For 10 crystals that contain arsenic I calculated the effective electron mass, minimum direct gap and effective hole mass with LDA, running the calculations in CP2K. The table lists the results. The structures used here had already been relaxed with PBE. The mean atomic mass follows from the chemical formula alone, so it is not a computed result.

```
crystal      structure  mean atomic mass (u)  electron mass (mₑ)  minimum direct gap (eV)  hole mass (mₑ)
Al5AsP4            R3m                  33.4                0.33                      2.2            0.39
Al2AsP             R3m                  40.0                0.34                      2.0            0.29
Ga5AsP4           Imm2                  54.7                0.07                      1.0            0.15
Mn2AsCl          P-6m2                  55.1                2.21                      0.8            0.78
Ga5As2P3           R3m                  59.1                0.05                      0.6            0.11
Al3Ga2As5          R3m                  59.5                0.05                      0.7            0.12
Al4Ga3As7          R3m                  60.1                0.05                      0.6            0.12
NaAlAsI           Fmmm                  62.9                0.14                      1.1            0.92
ScPb2AsO6        Fm-3m                  63.0                0.53                      2.3            0.51
Al2Ga3InAs6         C2                  69.0                0.02                      0.3            0.06
```

The minimum direct gap is largest for ScPb2AsO6, at 2.3 eV, and smallest for Al2Ga3InAs6, at 0.3 eV. Most crystals with a larger effective electron mass also come out with a larger minimum direct gap.

Against this tendency, the minimum direct gap of Mn2AsCl (0.8 eV) is smaller than that of Al5AsP4 (2.2 eV), although Mn2AsCl has a larger effective electron mass (2.21 mₑ against 0.33 mₑ). The 5 crystals that contain gallium have a mean minimum direct gap of 0.6 eV, the others one of 1.7 eV.